The table below lists the band gaps of 12 crystals of space group Fm-3m, calculated with PBEsol in FLEUR MaX-R8.1. The calculations start from structures that had been relaxed beforehand with LDA. The mean atomic mass follows from the formula, so it is not a calculated result.

| crystal | band gap (eV) | mean atomic mass (u) |
|---|---|---|
| BaSrTi2O6 | 1.857 | 41.67 |
| TaAlGe2O6 | 1.972 | 44.92 |
| Ba2ZrTiO6 | 2.437 | 50.97 |
| Sr2FeI6 | 0.493 | 110.28 |
| SrCaTi2O6 | 1.904 | 31.94 |
| Mo3Te | 0.000 | 103.86 |
| SrHf2PbO6 | 3.181 | 74.78 |
| FePb2I6 | 0.000 | 136.85 |
| Pd3Te | 0.000 | 111.72 |
| SrTi2PbO6 | 1.926 | 48.65 |
| Ga3Te | 0.000 | 84.19 |
| LiAg7 | 0.000 | 95.25 |

Crystals with a higher mean atomic mass mostly have a smaller band gap. SrHf2PbO6 goes against this trend. Its mean atomic mass is higher than that of BaSrTi2O6, 74.78 u against 41.67 u. Yet its band gap is larger, 3.181 eV against 1.857 eV. For the 6 crystals in the table that contain oxygen, the mean band gap comes to 2.213 eV. The remaining crystals have a mean of 0.082 eV.